### Results for films with (100) faces: electron affinity, mean nearest-neighbour distance and surface energy

Calculations with PBEsol in the unnamed code yield the electron affinity, mean nearest-neighbour distance and surface energy for 9 films with (100) faces. These values make up the table.

```
crystal,crystal structure,film,electron affinity (eV),mean nearest-neighbour distance (Å),surface energy (J/m²)
BiVO4(100),P4/nbm,8.4 Å,5.6,1.828,0.3
In5Bi2P3(100),I-4m2,4.4 Å,3.7,2.570,0.4
Ga3Bi2P(100),Imm2,8.5 Å,3.9,2.474,0.4
Mg2ZnCd2S5(100),Imm2,4.0 Å,3.6,2.349,0.4
TeO2(100),P4_12_12,9.7 Å,3.0,1.890,0.5
HfSnO4(100),Cmmm,13.6 Å,6.0,2.023,1.0
ZrHfO4(100),I-4m2,6.0 Å,2.9,1.982,1.0
PaSb2(100),P4/nmm,8.6 Å,4.3,3.013,1.1
RhP2(100),P2_1/c,10.6 Å,5.2,2.224,1.3
```

No clear trend links the surface energy to the electron affinity here. Among these crystals, HfSnO4(100) reaches the largest electron affinity. The crystal with the smallest electron affinity is ZrHfO4(100).